# Calculated values: outward shift of the neighbours and defect formation energy of aluminium vacancies

Listed below are the outward shift of the neighbours and defect formation energy of 13 aluminium vacancies. All values were calculated with SevenNet-0 in SevenNet.

```
crystal	crystal structure	defect	mean outward shift of neighbours (Å)	defect formation energy (eV)
Al3AsP2	P3m1	Al vacancy (next to 4 P), cell of 23 atoms	-0.2	3.382
Al10WMo	P312	Al vacancy (site 3 of 5), cell of 47 atoms	0.0	0.877
AlGa3O6	R3	Al vacancy, cell of 39 atoms	0.2	11.747
AlN	wurtzite	Al vacancy, cell of 35 atoms	0.2	9.439
AlIn2As3	P3m1	Al vacancy (site 1 of 2), cell of 47 atoms	-0.2	2.430
ZnAl4CdO8	F-43m	Al vacancy, cell of 27 atoms	0.2	10.907
Mg3Al2O6	R3m	Al vacancy (6-fold site), cell of 43 atoms	0.3	9.795
GaAlN2	Cm	Al vacancy (site 3 of 3), cell of 23 atoms	0.3	9.376
Al2CO	P-6m2	Al vacancy (next to 3 C and 2 O), cell of 31 atoms	0.1	4.685
AlF3	Cmcm	Al vacancy (site 2 of 2), cell of 23 atoms	0.0	3.436
AlGa2Sb2P	P3m1	Al vacancy, cell of 23 atoms	-0.3	1.049
AlGaO3	Cm	Al vacancy (4-fold site), cell of 29 atoms	0.2	11.960
Al4GaAsP4	Cm	Al vacancy (site 1 of 4), cell of 29 atoms	-0.3	3.365
```

In general, the outward shift of the neighbours is larger for crystals whose defect formation energy is higher. One exception is the Al vacancy in AlGa3O6, whose defect formation energy (11.747 eV) is higher than that of the Al vacancy in GaAlN2 (9.376 eV) while its outward shift of the neighbours (0.2 Å) is smaller than that of the Al vacancy in GaAlN2 (0.3 Å). The Al vacancy in AlGaO3 and the Al vacancy in Mg3Al2O6 also run counter to the trend, with defect formation energy values of 11.960 eV and 9.795 eV but outward shift of the neighbours values of 0.2 Å and 0.3 Å, respectively, i.e., a higher defect formation energy but a smaller outward shift of the neighbours for the Al vacancy in AlGaO3. Among these crystals, the Al vacancy in AlGaO3 has the highest defect formation energy, at 11.960 eV, and the Al vacancy in Al10WMo the lowest defect formation energy, at 0.877 eV. The defects considered are neutral, and the pure elements serve as the reservoirs for exchanged atoms.